### Calculated mean nearest-neighbour distance, minimum direct gap and effective electron mass of crystals that contain zirconium

For 9 crystals that contain zirconium, the mean nearest-neighbour distance, minimum direct gap and effective electron mass were calculated with vdW-DF-C09, using SIESTA. The table collects the results.

\begin{tabular}{lrrr}
\hline
crystal & mean nearest-neighbour distance (Å) & minimum direct gap (eV) & electron mass (mₑ) \\
\hline
ZrHfSeO3 (Pmm2) & 2.123 & 1.0 & 0.5 \\
Zr2SiGeO8 (C2/m) & 1.884 & 1.1 & 0.4 \\
Zr2GeO6 (C222) & 1.844 & 4.6 & 0.7 \\
ZrHfSe4 (P-4m2) & 2.664 & 0.4 & 0.4 \\
ZrSi3O8 (C2/m) & 1.815 & 2.9 & 1.2 \\
ZrHf2SnO8 (P1) & 2.052 & 3.2 & 1.4 \\
ZrHfO4 (P-4m2) & 2.075 & 4.2 & 0.8 \\
Ba2ZrPbO6 (P4/mmm) & 2.281 & 1.4 & 0.3 \\
BaSrZrTiO6 (Pmm2) & 2.120 & 2.5 & 0.6 \\
\hline
\end{tabular}

The effective electron mass and the minimum direct gap tend to rise together: a larger effective electron mass usually comes with a larger minimum direct gap. The tendency does not hold for ZrHfSeO3 and Ba2ZrPbO6. The effective electron mass of ZrHfSeO3 is larger (0.5 mₑ against 0.3 mₑ), but its minimum direct gap is smaller (1.0 eV against 1.4 eV). Of all entries, Zr2GeO6 shows the largest minimum direct gap and ZrHfSe4 the smallest minimum direct gap. Calculations of this kind do not show whether all of these crystals can be made. Some of them exist only on paper.